## Volume per atom, density and minimum direct gap in a set of crystals that contain strontium

The volume per atom, density and minimum direct gap shown here for 14 crystals that contain strontium were obtained by calculation, with PBEsol+D3(BJ) as the method and SIESTA as the program. The column for mean atomic mass is determined by the formula alone, not by the calculations.

```
crystal           mean atomic mass (u)  volume per atom (Å³)  density (g/cm³)  minimum direct gap (eV)
SrF2 (fluorite)                   41.9                  15.5              4.5                     7.19
SrCa2P2O8 (R-3m)                  27.5                  11.3              4.0                     5.40
SrCdS2O8 (Amm2)                   32.7                  13.0              4.2                     3.41
SrSi6N8 (Imm2)                    24.5                  11.6              3.5                     3.38
Sr2IN (R-3m)                      79.0                  25.1              5.2                     1.90
SrSnO3 (Imma)                     50.9                  13.3              6.4                     1.80
SrMg2As2 (P-3m1)                  57.2                  23.8              4.0                     1.69
SrMg2Sb2 (P-3m1)                  76.0                  28.6              4.4                     1.53
SrAgSF (P4/nmm)                   61.6                  17.5              5.9                     1.44
Sr2In2O5 (Ima2)                   53.9                  15.3              5.8                     1.06
SrCd2P2 (P-3m1)                   74.9                  22.4              5.6                     1.02
SrBiS2F (P4/nmm)                  75.9                  21.9              5.8                     0.78
SrMg2Bi2 (P-3m1)                 110.8                  30.2              6.1                     0.60
BaSrPb2O6 (Imm2)                  73.5                  15.3              8.0                     0.43
```

The mean atomic mass and the volume per atom tend to move together. A higher mean atomic mass usually comes with a larger volume per atom, but not in every case. The tendency does not always hold. For SrBiS2F the mean atomic mass is 75.9 u, for SrMg2As2 it is 57.2 u. The volume per atom of SrBiS2F is 21.9 Å³, which is smaller than the 23.8 Å³ of SrMg2As2.